I ran PET-OMat-S+D3(BJ) calculations in UPET on 13 crystals of space group I-4m2 to get their formation energy, transverse speed of sound, Young's modulus and elastic constant C12. The table gives the results.

```
crystal     formation energy (eV/atom)  transverse speed of sound (km/s)  Young's modulus (GPa)  C12 (GPa)
Al6GaAs7                        -0.392                              3.18                    101      29.01
Zn5Te3Se2                       -0.477                              2.05                     61      23.87
Al2InSbAs2                      -0.194                              2.56                     77      26.40
Zn3TeSe2                        -0.550                              2.11                     64      26.73
Al6GaP7                         -0.553                              4.27                    121      35.04
Al2InAs2P                       -0.356                              2.90                     89      32.53
Zn2CdTe2Se                      -0.433                              1.96                     57      23.40
Al2InAsP2                       -0.387                              3.17                     96      33.79
GaIn2Sb3                        -0.038                              1.92                     53      21.89
ZnHg2Se3                        -0.305                              1.52                     45      29.30
Al2InAs2N                       -0.353                              2.67                     91      60.15
Mg5TeSe4                        -1.130                              1.99                     37      29.46
In2BAs2P                         0.115                              2.49                     86      37.17
```

In this set the formation energy does not follow the transverse speed of sound in any clear way.